Defect formation energy, outward shift of the neighbours and maximum gap near the Fermi level of point defects in crystals that contain aluminium

The table below lists the defect formation energy, outward shift of the neighbours and maximum gap near the Fermi level of 15 point defects in crystals that contain aluminium. All values were calculated with PBEsol in Quantum ESPRESSO 7.5.

```
crystal,crystal structure,defect,defect formation energy (eV),mean outward shift of neighbours (Å),max. gap near the Fermi level (eV)
Al3InO6,R3,"Al vacancy (site 1 of 3), cell of 39 atoms",11.8,0.200,3.36
InAlN2,P3m1,"N-on-Al antisite, cell of 36 atoms",7.5,0.170,0.59
AlGaIn2O6,R3,"O vacancy (next to 1 Al and 1 Ga), cell of 39 atoms",5.0,0.118,1.38
AlBN2,P3m1,"N vacancy (next to 1 Al and 3 B), cell of 35 atoms",4.9,0.093,2.05
YSc2Al3N6,C2/m,"Y-on-Sc antisite, cell of 36 atoms",1.2,0.075,0.90
Sc3AlN4,Pmmm,"N vacancy (site 3 of 3), +0.75% biaxial strain in the (100) plane, cell of 31 atoms",4.0,0.061,0.36
Al6AsP5,P-4m2,"As-on-P antisite (site 3 of 3), cell of 48 atoms",0.3,0.059,1.30
ScAlInN3,P3m1,"In-on-Sc antisite, cell of 24 atoms",4.7,0.045,1.76
Sc2AlGa2N5,R-3m,"Ga-on-Al antisite, cell of 40 atoms",2.3,0.037,1.20
Al2S3,R-3c,"Al vacancy, cell of 29 atoms",3.3,0.007,2.10
Al2GaN3,P-3m1,"N vacancy (next to 3 Al and 3 Ga), cell of 23 atoms",4.2,-0.019,1.35
GaAlN2,P3m1,"Al-on-Ga antisite, −2% biaxial strain in the (0001) plane, cell of 36 atoms",-1.9,-0.046,3.00
Al3InN4,Pm-3m,"Al-on-In antisite, cell of 32 atoms",-4.9,-0.113,2.02
Al3B5N8,Cm,"B-on-Al antisite (site 2 of 3), cell of 32 atoms",-0.3,-0.154,2.67
Al3Ga2P5,Cm,"P vacancy (site 4 of 5), cell of 29 atoms",4.0,-0.216,1.03
```

- As a rough trend, the defect formation energy is higher for crystals whose outward shift of the neighbours is larger.
- An exception is the Y-on-Sc antisite in YSc2Al3N6: its outward shift of the neighbours is larger than that of the N vacancy in Al2GaN3 (0.075 Å against -0.019 Å), yet its defect formation energy is lower (1.2 eV against 4.2 eV).
- Among these crystals, the outward shift of the neighbours is largest for the Al vacancy in Al3InO6 (0.200 Å) and smallest for the P vacancy in Al3Ga2P5 (-0.216 Å).